The formation energy, volume per atom and band gap of 15 crystals of three elements were determined by r2SCAN+rVV10 calculations in VASP and are presented below.

| crystal | structure | formation energy (eV/atom) | volume per atom (Å³) | band gap (eV) |
|---|---|---|---|---|
| AlGaO3 | Pnma | -2.61 | 9.194 | 3.62 |
| Y2Ge2O5 | P-3m1 | -2.31 | 14.492 | 0.62 |
| GaB5N6 | P-62m | -1.11 | 9.515 | 4.01 |
| TaMo3S8 | Imm2 | -1.10 | 18.366 | 0.00 |
| CuSnO2 | P4mm | -0.97 | 15.805 | 0.00 |
| GaInS2 | Cm | -0.73 | 22.141 | 1.87 |
| LaNi2Ge2 | I4/mmm | -0.72 | 17.182 | 0.00 |
| Al2GaP3 | Imm2 | -0.65 | 20.292 | 1.85 |
| SnPbSe2 | Amm2 | -0.55 | 27.492 | 0.60 |
| CdSnSe2 | P4mm | -0.29 | 27.304 | 0.00 |
| GeBi4Te7 | P-3m1 | -0.22 | 33.575 | 0.78 |
| Ge4Te3S | Pm | -0.07 | 26.036 | 0.18 |
| TaVMo | P3m1 | -0.06 | 15.619 | 0.00 |
| Ge2TeSe | P4/mmm | -0.06 | 24.233 | 0.00 |
| GeSnTe2 | P4mm | 0.10 | 30.557 | 0.00 |

The formation energy ranges from -2.61 eV/atom for AlGaO3 to 0.10 eV/atom for GeSnTe2. A larger volume per atom is, for the most part, accompanied by a higher formation energy. This tendency is not without exceptions. Although GaInS2 has the larger volume per atom (22.141 Å³ against 15.619 Å³ for TaVMo), its formation energy of -0.73 eV/atom is lower than that of TaVMo, -0.06 eV/atom. Another deviation is found for SnPbSe2 relative to Ge2TeSe. Despite a larger volume per atom (27.492 Å³ versus 24.233 Å³), SnPbSe2 has a formation energy of -0.55 eV/atom, which is lower than the -0.06 eV/atom obtained for Ge2TeSe. Crystals that contain oxygen, 3 in number, show a mean formation energy of -1.96 eV/atom, whereas the others show a mean of -0.46 eV/atom.